# Calculated ionisation energy and surface energy for films that contain sulfur

For 9 films that contain sulfur, the table gives the ionisation energy and surface energy as calculated with PBE. The calculations were run in VASP.

| crystal | crystal structure | film | ionisation energy (eV) | surface energy (J/m²) |
|---|---|---|---|---|
| La2SnS5(100) | Pbam | 4.0 Å | 6.2 | 0.43 |
| ZnAlInS4(11-20) | R3m | 4.0 Å | 5.9 | 0.23 |
| Cd3Se2S(100) | Imm2 | 4.3 Å | 5.8 | 0.23 |
| Zn6Se5S(010) | Cm | 18.1 Å | 5.7 | 0.31 |
| In2SeS(100) | Pmn2_1 | 6.1 Å | 5.3 | 0.49 |
| CoSbS(001) | P2_13 | 8.8 Å | 4.7 | 0.81 |
| Pb5Se3S2(110) | C2/m | 4.1 Å | 4.6 | 0.35 |
| Pb5SeS4(010) | C2/m | 6.4 Å | 4.4 | 0.51 |
| SnPbTeS(100) | Pmmn | 4.4 Å | 4.1 | 0.14 |

The surface energy ranges from 0.14 J/m² for SnPbTeS(100) to 0.81 J/m² for CoSbS(001). The surface energy does not follow the ionisation energy in any obvious pattern here.